For 12 crystals of space group Cm I ran rev-vdW-DF2 calculations in Quantum ESPRESSO. The table shows the resulting band gap and formation energy.

| crystal | band gap (eV) | formation energy (eV/atom) |
|---|---|---|
| AlIn3B2N6 | 0.0 | -0.237 |
| AlGa3Sb2N2 | 0.0 | -0.077 |
| Mo3SnTe6Se2 | 0.0 | -0.161 |
| Re2Se3S | 0.0 | -0.359 |
| Te3SeC | 0.0 | 0.690 |
| NbW3TeSe4S3 | 0.0 | -0.699 |
| Cd2Si2As3Br3 | 0.0 | -0.304 |
| GeSnSe2 | 0.6 | -0.359 |
| Sn8Se5S3 | 0.7 | -0.528 |
| Bi3SbS8 | 1.0 | -0.397 |
| Al5In3Se8 | 1.1 | -0.651 |
| Sc3AlB2N6 | 1.7 | -1.187 |

- Crystals with a higher formation energy mostly have a smaller band gap, though not in every case.
- It doesn't hold for every pair. For GeSnSe2 I get a formation energy of -0.359 eV/atom and a band gap of 0.6 eV, for NbW3TeSe4S3 a formation energy of -0.699 eV/atom and a band gap of 0.0 eV, so GeSnSe2 has the higher formation energy but its band gap is larger.
- The mean formation energy is -0.057 eV/atom among the 3 crystals that contain tellurium, against -0.455 eV/atom among those that don't.
- The formation energy ranges from -1.187 eV/atom for Sc3AlB2N6 up to 0.690 eV/atom for Te3SeC.